## Table of mean nearest-neighbour distance and ionisation energy for films with (0001) faces

Here are 13 films with (0001) faces with their mean nearest-neighbour distance and ionisation energy. The values were calculated with PBEsol, using Quantum ESPRESSO.

\begin{tabular}{lrrrr}
\hline
crystal & crystal structure & film & mean nearest-neighbour distance (Å) & ionisation energy (eV) \\
\hline
Na3Bi(0001) & P6\_3/mmc & 14.4 Å & 3.1496 & 2.83 \\
AlP(0001) & R-3m & 6.6 Å & 2.2486 & 5.64 \\
Ba3GaN3(0001) & P6\_3/m & 8.5 Å & 2.2332 & 2.96 \\
Y2O3(0001) & R-3c & 5.0 Å & 2.0953 & 3.41 \\
ScInO3(0001) & R-3 & 14.4 Å & 2.0572 & 6.27 \\
Sn3N4(0001) & P6\_3/m & 8.6 Å & 2.0116 & 5.79 \\
Rh2O3(0001) & R-3c & 9.2 Å & 1.9659 & 5.02 \\
InCu3O2(0001) & R-3m & 13.1 Å & 1.9299 & 4.30 \\
TiZnO3(0001) & R-3 & 13.8 Å & 1.8908 & 6.44 \\
Ga2O3(0001) & R-3c & 6.7 Å & 1.8642 & 7.19 \\
Al2O3(0001) & R-3c & 10.8 Å & 1.8099 & 6.60 \\
GeO2(0001) & P3\_121 & 9.5 Å & 1.7444 & 8.25 \\
Si5Se2O8(0001) & – & 9 Å, Se at the surface & 1.6808 & 6.46 \\
\hline
\end{tabular}

As a rough guide, the crystals whose ionisation energy is higher are mostly the ones whose mean nearest-neighbour distance is smaller. Compare ScInO3(0001) with InCu3O2(0001): the ionisation energy is 6.27 eV for ScInO3(0001) and 4.30 eV for InCu3O2(0001), so ScInO3(0001) has the higher ionisation energy. Even so, its mean nearest-neighbour distance of 2.0572 Å is larger than the 1.9299 Å of InCu3O2(0001).